Calculated Fermi velocity and density of states near the Fermi level: crystals that contain lanthanum

The Fermi velocity and density of states near the Fermi level in the following table are calculated values. They were obtained with PBEsol in Elk for 6 crystals that contain lanthanum. Note the two steps: the structures were relaxed with PBE, and the properties were calculated afterwards with a different method. You do not need a calculation for the mean atomic mass: it is determined by the formula alone.

```
crystal	structure	mean Fermi velocity (×10⁵ m/s)	mean atomic mass (u)	DOS within 0.2 eV of the Fermi level (states/eV per atom)
LaS	rock salt	6.903	85.48	0.58
LaSe	rock salt	6.512	108.94	0.63
LaTe	rock salt	6.047	133.25	0.74
LaH2	fluorite	4.972	46.98	0.33
LaAg	CsCl type	4.461	123.39	1.07
LaY	R-3m	3.329	113.91	1.30
```

The Fermi velocity and the density of states near the Fermi level tend to move in opposite directions in this table, although not every pair of crystals follows the pattern. LaSe and LaH2 go against this tendency. The Fermi velocity is 6.512 ×10⁵ m/s for LaSe and 4.972 ×10⁵ m/s for LaH2, so it is higher for LaSe, but the density of states near the Fermi level of LaSe is higher: 0.63 states/eV per atom compared with 0.33 states/eV per atom. The series LaS 6.903 ×10⁵ m/s, LaSe 6.512 ×10⁵ m/s, LaTe 6.047 ×10⁵ m/s replaces one element by the next one down its group, and each replacement lowers the Fermi velocity. The Fermi velocity ranges from 3.329 ×10⁵ m/s for LaY to 6.903 ×10⁵ m/s for LaS.